The table lists maximum atomic spin moment and maximum gap near the Fermi level for 17 point defects in crystals that contain lanthanum. All values were calculated with PBE in VASP 6.6.1.

| crystal | crystal structure | defect | max. spin moment of an atom (μB) | max. gap near the Fermi level (eV) |
|---|---|---|---|---|
| LaYNb2O8 | C2 | Nb vacancy (site 2 of 2), cell of 23 atoms | 0.86 | 3.1 |
| La3NbO7 | Cmcm | Nb vacancy, cell of 43 atoms | 0.56 | 2.9 |
| La3CuGeSe7 | P6_3 | Ge-on-Se antisite (site 1 of 3), cell of 24 atoms | 0.53 | 0.3 |
| LaPO4 | I4_1/amd | N-doped, cell of 36 atoms | 0.52 | 3.3 |
| La3YO6 | Pm | La vacancy (site 3 of 3), cell of 29 atoms | 0.50 | 3.4 |
| LaYO3 | Cm | 5.56% N | 0.48 | 2.6 |
| LaHO | P4/nmm | 6.25% N | 0.43 | 2.0 |
| LaYTa2O8 | P2 | Y-on-Ta antisite (site 1 of 2), cell of 24 atoms | 0.35 | 4.0 |
| LaBi2BrO4 | P4/mmm | 12.5% Sn | 0.31 | 0.5 |
| LaHf2AgO6 | Pmn2_1 | N-doped, cell of 40 atoms | 0.31 | 2.0 |
| LaY5O9 | Cm | 20% Sr | 0.28 | 3.8 |
| La2O3 | P-3m1 | La vacancy, +2% biaxial strain in the (0001) plane, cell of 29 atoms | 0.27 | 3.9 |
| CsLaS2 | R-3m | Sb-doped, cell of 28 atoms | 0.26 | 1.4 |
| CaLa2SnO6 | R-3 | Bi-doped, cell of 40 atoms | 0.18 | 1.8 |
| La2Lu2Y2O9 | P3m1 | Cl-doped, cell of 45 atoms | 0.15 | 2.4 |
| LaCuO2 | R-3m | 25% Zn | 0.13 | 1.9 |
| LaYAl2O6 | Imm2 | Cd-doped, cell of 40 atoms | 0.10 | 3.9 |

No clear trend links the maximum gap near the Fermi level to the maximum atomic spin moment here. At the top of the maximum gap near the Fermi level range is the Y-on-Ta antisite in LaYTa2O8, with 4.0 eV. At the bottom is the Ge-on-Se antisite in La3CuGeSe7, with 0.3 eV. Mean maximum gap near the Fermi level: 3.3 eV for the 7 crystals that contain yttrium, 2.0 eV for all others.